# Calculated minimum optical phonon frequency and transverse speed of sound for crystals of three elements

Below are 8 crystals of three elements. Their minimum optical phonon frequency and transverse speed of sound come from vdW-DF-C09 calculations carried out in SIESTA 5.4.2. The mean atomic mass needs no calculation beyond the formula itself.

\begin{tabular}{lrrrr}
\hline
crystal & structure & min. optical phonon at Γ (cm⁻¹) & mean atomic mass (u) & transverse speed of sound (km/s) \\
\hline
Sr2SiO4 & I4/mmm & 152.2 & 38.2 & 4.1 \\
Sr3SiO & Pm-3m & 73.3 & 61.4 & 3.3 \\
LaScO3 & P-6m2 & 114.4 & 46.4 & 2.9 \\
Ge3Te2Se & P3m1 & 67.6 & 92.0 & 2.4 \\
Cs2ClF & P4/mbm & 17.4 & 80.1 & 1.6 \\
Li2SiTe3 & Imm2 & 35.8 & 70.8 & 1.6 \\
Ba3Al2In2 & Immm & 40.0 & 99.4 & 1.5 \\
Cs2HgS & Heusler & 61.5 & 124.6 & 1.3 \\
\hline
\end{tabular}

Among these crystals, Cs2HgS has the lowest transverse speed of sound, 1.3 km/s, while that of Sr2SiO4 is highest, 4.1 km/s. The transverse speed of sound and the mean atomic mass tend to move in opposite directions: a higher transverse speed of sound usually means a lower mean atomic mass. For Ge3Te2Se and Li2SiTe3, the transverse speed of sound is 2.4 km/s and 1.6 km/s, and the mean atomic mass is 92.0 u and 70.8 u. Here the crystal with the higher transverse speed of sound has the higher mean atomic mass, against the tendency. Of the crystals listed, 3 contain oxygen. Their mean transverse speed of sound is 3.4 km/s, compared with 1.7 km/s for the others.